Listed here are 8 point defects in crystals that contain titanium, each with its maximum gap near the Fermi level and outward shift of the neighbours as calculated in VASP at the r2SCAN level.

```json
[
  {"crystal": "HfTiO4", "crystal structure": "P2_12_12", "defect": "Hf-on-Ti antisite, cell of 24 atoms", "max. gap near the Fermi level (eV)": 3.40, "mean outward shift of neighbours (Å)": 0.075},
  {"crystal": "ZrTi2GeO8", "crystal structure": "Pm", "defect": "O vacancy (site 4 of 8), cell of 23 atoms", "max. gap near the Fermi level (eV)": 2.40, "mean outward shift of neighbours (Å)": 0.057},
  {"crystal": "ZrHfTi2O8", "crystal structure": "P2", "defect": "O vacancy (site 1 of 4), cell of 23 atoms", "max. gap near the Fermi level (eV)": 2.82, "mean outward shift of neighbours (Å)": 0.053},
  {"crystal": "Zr2HfTiO8", "crystal structure": "Cm", "defect": "O vacancy (site 7 of 8), cell of 35 atoms", "max. gap near the Fermi level (eV)": 2.96, "mean outward shift of neighbours (Å)": 0.024},
  {"crystal": "Mg4HfTiO8", "crystal structure": "P222_1", "defect": "O vacancy (site 2 of 4), cell of 27 atoms", "max. gap near the Fermi level (eV)": 2.76, "mean outward shift of neighbours (Å)": 0.012},
  {"crystal": "ZrHf2TiO8", "crystal structure": "Cmmm", "defect": "O vacancy (next to 2 Hf and 1 Zr), cell of 23 atoms", "max. gap near the Fermi level (eV)": 2.36, "mean outward shift of neighbours (Å)": -0.008},
  {"crystal": "Zr3TiO8", "crystal structure": "I-42m", "defect": "O vacancy (4-fold site), cell of 23 atoms", "max. gap near the Fermi level (eV)": 2.74, "mean outward shift of neighbours (Å)": -0.140},
  {"crystal": "TiSn3S8", "crystal structure": "R-3m", "defect": "Sn vacancy, cell of 23 atoms", "max. gap near the Fermi level (eV)": 1.16, "mean outward shift of neighbours (Å)": -0.168}
]
```

Crystals with a larger maximum gap near the Fermi level mostly have a larger outward shift of the neighbours as well, although the trend is not strict. The tendency does not hold for the O vacancy in Zr2HfTiO8 and the O vacancy in ZrTi2GeO8. Although the maximum gap near the Fermi level of the O vacancy in Zr2HfTiO8 is larger (2.96 eV against 2.40 eV), its outward shift of the neighbours is smaller than that of the O vacancy in ZrTi2GeO8 (0.024 Å against 0.057 Å).